Formation energy and density across crystals of four elements

Each row is one of 17 crystals of four elements. The columns give formation energy and density. Every value was calculated with PBEsol, using VASP.

| crystal | structure | formation energy (eV/atom) | density (g/cm³) |
|---|---|---|---|
| ZrHfSi2O8 | I-4 | -3.2379 | 6.48 |
| LaGdP2O8 | I-4m2 | -3.1063 | 5.20 |
| Sr2CaWO6 | P2_1/c | -2.9098 | 5.98 |
| BaSr2Sn3O9 | P4/mmm | -2.3178 | 6.60 |
| ScAl2Ag3O6 | C2/m | -2.1315 | 6.10 |
| La4Te2S3O | C222 | -2.0572 | 5.58 |
| TiTaNb2N4 | R-3m | -1.3722 | 9.56 |
| TaNbVN3 | Amm2 | -1.3257 | 10.20 |
| BaSnTeS | Pmm2 | -0.9916 | 5.22 |
| Mg4SiGe3N8 | P1 | -0.8678 | 4.12 |
| Sc2Sb2Te3S3 | Cm | -0.7876 | 5.04 |
| MgPb2Se2S | P3m1 | -0.7646 | 7.03 |
| ZnCd3Se2S2 | R3m | -0.5924 | 5.19 |
| CoIrSiGe | P2_1 | -0.4467 | 11.57 |
| Al2Ga2As3P | Cm | -0.3919 | 4.21 |
| Cr2Co2SiGe | P-3m1 | -0.2431 | 7.80 |
| CdHg2Te2Se | P3m1 | -0.2275 | 7.20 |

- For density, CoIrSiGe leads with 11.57 g/cm³. Mg4SiGe3N8 comes last with 4.12 g/cm³.
- Knowing the density of a crystal here says little about its formation energy.
- Compare LaGdP2O8 and BaSnTeS. Their densities are 5.20 g/cm³ and 5.22 g/cm³, nearly equal. Their formation energies are -3.1063 eV/atom and -0.9916 eV/atom, clearly apart.